Table of change in volume per atom, maximum gap near the Fermi level and distance to the site's neighbours for point defects in crystals that contain sulfur

This entry recorded the change in volume per atom, maximum gap near the Fermi level and distance to the site's neighbours of 7 point defects in crystals that contain sulfur. All values were calculated at the PBEsol level with VASP 6.6.1.

\begin{tabular}{lrrrrr}
\hline
crystal & crystal structure & defect & change in volume (\%) & max. gap near the Fermi level (eV) & mean distance to neighbours (Å) \\
\hline
LaCuSO & P4/nmm & Se-doped, cell of 32 atoms & 0.96 & 1.55 & 2.503 \\
Cd4Se3S & R3m & Bi-doped, cell of 32 atoms & 1.74 & 0.73 & 2.801 \\
Zn2SeS & R3m & Li-doped, cell of 28 atoms & -0.07 & 1.71 & 2.418 \\
AlPS4 & I-4 & 12.5\% Ge & 0.11 & 2.12 & 2.213 \\
ZnS & P6\_3mc & 16.7\% P & 0.12 & 0.95 & 2.358 \\
Ag2S & Cmcm & N-doped, −2.4\% biaxial strain in the (001) plane, cell of 24 atoms & -1.62 & 0.59 & 2.130 \\
Al2CdS4 & I-4 & 10\% Si & 1.39 & 2.63 & 2.148 \\
\hline
\end{tabular}

The maximum gap near the Fermi level ranged from 0.59 eV for N-doped Ag2S to 2.63 eV for Al2CdS4 with 10% Si. In these data, the maximum gap near the Fermi level did not follow the change in volume per atom in any recognisable way.